# Effective hole mass and net spin moment per atom of crystals that contain oxygen

The table below lists the effective hole mass and net spin moment per atom of 9 crystals that contain oxygen. All values were calculated with PBE+U in SIESTA. The structures were not relaxed in these calculations. They had already been relaxed with PBEsol.

```json
[
  {"crystal": "TiMn2MoO7", "structure": "Cm", "hole mass (mₑ)": 1.4, "net moment per atom (μB)": 0.909},
  {"crystal": "GaFeAs2O6", "structure": "R3", "hole mass (mₑ)": 1.5, "net moment per atom (μB)": 0.500},
  {"crystal": "La2ScFeO6", "structure": "R-3", "hole mass (mₑ)": 1.1, "net moment per atom (μB)": 0.500},
  {"crystal": "LaScFeBiO6", "structure": "R3", "hole mass (mₑ)": 1.5, "net moment per atom (μB)": 0.500},
  {"crystal": "KLiMn3O6", "structure": "C2", "hole mass (mₑ)": 2.5, "net moment per atom (μB)": 0.455},
  {"crystal": "LiFeS2O8", "structure": "C2/m", "hole mass (mₑ)": 1.9, "net moment per atom (μB)": 0.417},
  {"crystal": "Cu2SeSO8", "structure": "Amm2", "hole mass (mₑ)": 1.5, "net moment per atom (μB)": 0.167},
  {"crystal": "TiFe2PbO6", "structure": "R3", "hole mass (mₑ)": 1.8, "net moment per atom (μB)": 0.000},
  {"crystal": "TiMnO3", "structure": "R-3", "hole mass (mₑ)": 2.7, "net moment per atom (μB)": 0.000}
]
```

When the crystals are compared in pairs, the one with the larger effective hole mass usually has the smaller net spin moment per atom. Not all crystals follow the trend, as KLiMn3O6 and Cu2SeSO8 show. The effective hole mass is larger for KLiMn3O6 (2.5 mₑ versus 1.5 mₑ), but the net spin moment per atom of KLiMn3O6, 0.455 μB, is larger than that of Cu2SeSO8, 0.167 μB. It should be kept in mind that such calculations cannot tell whether every crystal listed here can actually be made. Some are known only from calculations.